The shear modulus and volume per atom of 19 crystals that contain indium were calculated with PET-OMAD-S in UPET and are gathered in the table that follows. The column of mean atomic masses is derived from the formulas and is independent of the calculations.

| crystal | mean atomic mass (u) | shear modulus (GPa) | volume per atom (Å³) |
|---|---|---|---|
| InAuSn (Amm2) | 144 | 7.77 | 24.0 |
| Ca6InAu (C2/m) | 69 | 13.00 | 32.7 |
| ScZnInC2 (P-4m2) | 50 | 48.49 | 15.1 |
| Sc2AlInN4 (P4/mmm) | 36 | 129.80 | 11.0 |
| Al3In2Sb2N3 (Cm) | 60 | 34.14 | 18.4 |
| Al3Ga3In2N8 (Pm) | 39 | 85.68 | 12.0 |
| Al2In2SbP3 (Cmm2) | 62 | 30.32 | 24.8 |
| Na3YIn2S6 (C2/m) | 48 | 28.76 | 21.3 |
| Al2InP3 (I-4m2) | 44 | 36.14 | 22.0 |
| In4BiP3 (I-42m) | 95 | 25.05 | 28.0 |
| In6AsP5 (Cm) | 77 | 30.73 | 25.9 |
| GaIn3AsN3 (Cm) | 66 | 38.28 | 17.1 |
| Ga3In3As2P4 (Cm) | 69 | 33.06 | 23.6 |
| AlGaIn2Sb2As2 (Pc) | 90 | 25.07 | 28.5 |
| In2CdS4 (I-4) | 67 | 16.71 | 25.3 |
| AlIn3SbAs3 (Pmm2) | 90 | 25.83 | 28.3 |
| Sc3In2N5 (I4/mmm) | 43 | 119.82 | 11.7 |
| YGa3In2N6 (P31m) | 51 | 50.72 | 13.8 |
| GaIn2As3 (P3m1) | 87 | 27.45 | 26.4 |

The shear modulus ranges from 7.77 GPa for InAuSn to 129.80 GPa for Sc2AlInN4. The volume per atom and the shear modulus largely move against each other, and a lower shear modulus is found mostly among the crystals whose volume per atom is larger. Not every pair follows it, however. For AlIn3SbAs3 the volume per atom is 28.3 Å³ and for InAuSn it is 24.0 Å³, so AlIn3SbAs3 has the larger volume per atom, but its shear modulus of 25.83 GPa is higher than the 7.77 GPa found for InAuSn. A mean shear modulus of 99.37 GPa is found for the 3 crystals that contain scandium, compared with 31.79 GPa for all other entries.